# Density of states near the Fermi level and work function of films with (010) faces

This table covers 9 films with (010) faces. The columns give density of states near the Fermi level and work function, calculated with r2SCAN using VASP. The geometries used here were relaxed with PBE first.

```
crystal           crystal structure                    film  DOS within 0.2 eV of the Fermi level (states/eV per atom)  work function (eV)
TiPtSi2(010)                 Pmc2_1                  14.0 Å                                                       0.55                 4.8
W4Mo(010)                      Fmmm                   4.5 Å                                                       0.96                 4.6
Ti2AlPt2Si3(010)                  –  9 Å, Al at the surface                                                       0.54                 4.6
TiGe2(010)                     Fddd                   8.7 Å                                                       0.50                 4.5
TiSiGe(010)                    Imm2                   7.0 Å                                                       0.51                 4.3
ZrSn2(010)                     Fddd                   9.7 Å                                                       0.54                 4.3
Al2CuAg2(010)                  Immm                   3.9 Å                                                       0.51                 4.1
Zr2SiGe(010)                 P2_1/m                   5.8 Å                                                       0.35                 3.7
Ta2NbC3(010)                   Immm                   9.0 Å                                                       0.32                 3.5
```

The work function and the density of states near the Fermi level tend to rise together. TiGe2(010) and TiSiGe(010) go against the tendency. The work function is larger for TiGe2(010), at 4.5 eV against 4.3 eV. Its density of states near the Fermi level is still lower, at 0.50 states/eV per atom against 0.51 states/eV per atom. For the 4 crystals that contain titanium, the mean work function is 4.5 eV. For the rest it is 4.0 eV.